Crystals of space group Pmma and their mean nearest-neighbour distance, formation energy and transverse speed of sound

The table below lists 7 crystals of space group Pmma with their mean nearest-neighbour distance, formation energy and transverse speed of sound. All values were calculated with PBE in VASP.

| crystal | mean nearest-neighbour distance (Å) | formation energy (eV/atom) | transverse speed of sound (km/s) |
|---|---|---|---|
| TiSiO4 | 1.6873 | −2.91 | 3.761 |
| CsCaIBr2 | 3.1404 | −1.96 | 1.609 |
| HfTiSiGe | 2.6988 | −0.43 | 2.042 |
| PtW | 2.7616 | −0.24 | 2.708 |
| SiGe | 2.4046 | 0.02 | 3.813 |
| GeSn | 2.6352 | 0.06 | 2.192 |
| CuRh | 2.6021 | 0.12 | 2.372 |

If you compare pairs of crystals, the one with the higher transverse speed of sound mostly has the smaller mean nearest-neighbour distance. Not every pair follows this. For PtW the transverse speed of sound is 2.708 km/s and the mean nearest-neighbour distance is 2.7616 Å. For GeSn they are 2.192 km/s and 2.6352 Å. So the higher transverse speed of sound here comes with the larger mean nearest-neighbour distance.

The 3 crystals that contain silicon have a mean transverse speed of sound of 3.205 km/s. For the others the mean is 2.220 km/s. TiSiO4 and SiGe have nearly the same transverse speed of sound (3.761 km/s and 3.813 km/s), but their mean nearest-neighbour distance differs clearly: 1.6873 Å against 2.4046 Å.